### Lattice parameter a and shear modulus for crystals of space group P-4m2 that contain arsenic

Covered here: 6 crystals of space group P-4m2 that contain arsenic, each with its lattice parameter a and shear modulus as calculated by r2SCAN in VASP.

\begin{tabular}{lrr}
\hline
crystal & a (Å) & shear modulus (GPa) \\
\hline
InBAs2 & 3.7559 & 49.0 \\
GaAlAs2 & 4.0126 & 46.5 \\
Al3CuAs2Te2 & 4.1202 & 33.7 \\
GaInAs2 & 4.1551 & 36.6 \\
Th2AsPTe2 & 4.3139 & 37.8 \\
In2SbAs & 4.4802 & 24.6 \\
\hline
\end{tabular}

At 49.0 GPa, the shear modulus of InBAs2 is the highest listed. In2SbAs sits at the other end with 24.6 GPa. Sorting by shear modulus shows a tendency: the higher the shear modulus, the smaller the lattice parameter a, with some departures. For Th2AsPTe2 (shear modulus 37.8 GPa, lattice parameter a 4.3139 Å) and Al3CuAs2Te2 (shear modulus 33.7 GPa, lattice parameter a 4.1202 Å), the tendency fails: the higher shear modulus belongs to Th2AsPTe2, yet its lattice parameter a is larger.